Crystals of two elements and their calculated Young's modulus, mean nearest-neighbour distance and Poisson's ratio

Listed here are 8 crystals of two elements with their Young's modulus, mean nearest-neighbour distance and Poisson's ratio, calculated at the PBE level using SIESTA 5.4.2.

```
crystal             Young's modulus (GPa)  mean nearest-neighbour distance (Å)  Poisson's ratio
Li3Cd (Cu3Au type)                  29.65                                2.952            0.297
Mg3Bi (Cu3Au type)                  39.88                                3.270            0.337
SrSe (rock salt)                    67.52                                3.157            0.233
PbSe (rock salt)                    69.00                                3.129            0.253
SnSe (rock salt)                    79.04                                3.050            0.254
ScN (P6_3/mmc)                     183.23                                2.152            0.310
AlIr (CsCl type)                   251.42                                2.614            0.323
MoP (WC type)                      331.46                                2.466            0.243
```

The mean nearest-neighbour distance ranges from 2.152 Å for ScN to 3.270 Å for Mg3Bi. The table shows a general trend of smaller mean nearest-neighbour distances in crystals with higher Young's moduli. SrSe does not fit this tendency: its Young's modulus is higher than that of Li3Cd (67.52 GPa against 29.65 GPa), yet its mean nearest-neighbour distance is larger (3.157 Å against 2.952 Å).